Calculated values for point defects in crystals that contain nitrogen, distance to the site's neighbours and maximum gap near the Fermi level

Using PBEsol in VASP 6.6.1, we computed the distance to the site's neighbours and maximum gap near the Fermi level of 7 point defects in crystals that contain nitrogen. The table summarizes what came out.

<table>
<tr><th>crystal</th><th>crystal structure</th><th>defect</th><th>mean distance to neighbours (Å)</th><th>max. gap near the Fermi level (eV)</th></tr>
<tr><td>Ge3Sn3N8</td><td>Imm2</td><td>Ga-doped, cell of 28 atoms</td><td>2.0168</td><td>0.9</td></tr>
<tr><td>Si3Ge3N8</td><td>Pm</td><td>S-doped, cell of 28 atoms</td><td>2.1866</td><td>2.1</td></tr>
<tr><td>AlBN2</td><td>P3m1</td><td>Mg-doped, −2% biaxial strain in the (0001) plane, cell of 32 atoms</td><td>1.9205</td><td>3.4</td></tr>
<tr><td>Y3Sc2InN6</td><td>P3m1</td><td>Zr-doped, cell of 36 atoms</td><td>2.2555</td><td>0.3</td></tr>
<tr><td>AlGaB2N4</td><td>P3m1</td><td>Si-doped, cell of 32 atoms</td><td>1.7497</td><td>3.7</td></tr>
<tr><td>Si2N2O</td><td>Cmc2_1</td><td>16.7% P</td><td>2.1897</td><td>3.2</td></tr>
<tr><td>AlN</td><td>zinc blende</td><td>Si-doped, cell of 32 atoms</td><td>2.2649</td><td>1.4</td></tr>
</table>

The largest distance to the site's neighbours in the table belongs to Si-doped AlN, and the smallest distance to the site's neighbours belongs to Si-doped AlGaB2N4. Sorting by distance to the site's neighbours and by maximum gap near the Fermi level gives broadly opposite orders, since crystals with a larger distance to the site's neighbours tend to have a smaller maximum gap near the Fermi level. When Si2N2O with 16.7% P and Ga-doped Ge3Sn3N8 are compared, the tendency is reversed: Si2N2O with 16.7% P has the larger distance to the site's neighbours, 2.1897 Å against 2.0168 Å, yet its maximum gap near the Fermi level is larger, 3.2 eV against 0.9 eV. The mean distance to the site's neighbours is 1.9784 Å among the 3 crystals that contain aluminium and 2.1622 Å among those that do not.